Calculated work function and density of states near the Fermi level of single layers

For 10 single layers, the work function and density of states near the Fermi level given here were obtained from rSCAN calculations carried out with GPAW 26.7.0. Before these calculations, all structures were relaxed with PBE.

| crystal | work function (eV) | DOS within 0.2 eV of the Fermi level (states/eV per atom) |
|---|---|---|
| YCI | 4.49 | 0.31 |
| ReMoTe4 | 4.60 | 0.34 |
| Bi3Se4 | 4.70 | 0.35 |
| NbRuS4 | 5.29 | 0.29 |
| Nb3Se4 | 5.39 | 0.60 |
| TaWSe4 | 5.50 | 0.48 |
| In2Te3 | 5.70 | 0.29 |
| ReSnS4 | 5.72 | 0.15 |
| Nb2Mo2Se3S5 | 5.98 | 0.50 |
| WSnS4 | 6.13 | 0.29 |

No evident connection between the work function and the density of states near the Fermi level emerges from these data. For the 4 crystals that contain selenium, the mean density of states near the Fermi level comes to 0.48 states/eV per atom, and for the others to 0.28 states/eV per atom.